### Crystals that contain tantalum: density and mean nearest-neighbour distance

We calculated the density and mean nearest-neighbour distance of 13 crystals that contain tantalum. The method was PET-MAD-S 1.6, and the program was UPET. The mean atomic mass is not a calculated result. It follows directly from the chemical formula.

<table>
<tr><th>crystal</th><th>structure</th><th>mean atomic mass (u)</th><th>density (g/cm³)</th><th>mean nearest-neighbour distance (Å)</th></tr>
<tr><td>TaNbW2</td><td>Pm</td><td>160.4</td><td>15.75</td><td>2.77</td></tr>
<tr><td>TaBiC2</td><td>P3m1</td><td>103.5</td><td>9.60</td><td>2.18</td></tr>
<tr><td>Ta2Nb3As5</td><td>C2/m</td><td>101.5</td><td>8.95</td><td>2.61</td></tr>
<tr><td>Ta2CN</td><td>Imm2</td><td>97.0</td><td>14.46</td><td>2.23</td></tr>
<tr><td>HfTaN2</td><td>P6_3/mmc</td><td>96.9</td><td>14.51</td><td>2.23</td></tr>
<tr><td>Ta3WC4</td><td>C2/m</td><td>96.8</td><td>14.76</td><td>2.21</td></tr>
<tr><td>Ta3Nb2C5</td><td>Immm</td><td>78.9</td><td>11.71</td><td>2.22</td></tr>
<tr><td>TaNb2P3</td><td>I4/mmm</td><td>76.6</td><td>7.72</td><td>2.48</td></tr>
<tr><td>Ta2VSi6</td><td>C222</td><td>64.6</td><td>7.85</td><td>2.52</td></tr>
<tr><td>ZrTaNb2N4</td><td>R3m</td><td>64.3</td><td>9.56</td><td>2.20</td></tr>
<tr><td>TiTa2VC4</td><td>C2/m</td><td>63.6</td><td>10.23</td><td>2.16</td></tr>
<tr><td>TaNbVN3</td><td>P3m1</td><td>61.1</td><td>10.02</td><td>2.16</td></tr>
<tr><td>ZrHfTaO6</td><td>P3m1</td><td>60.7</td><td>9.48</td><td>2.15</td></tr>
</table>

Sorting by mean atomic mass roughly sorts the crystals by mean nearest-neighbour distance as well. Where the mean atomic mass is higher, the mean nearest-neighbour distance is usually larger. An example against the trend is TaBiC2. Its mean atomic mass of 103.5 u exceeds the 64.6 u of Ta2VSi6. Its mean nearest-neighbour distance of 2.18 Å is nonetheless smaller than that of Ta2VSi6, which is 2.52 Å.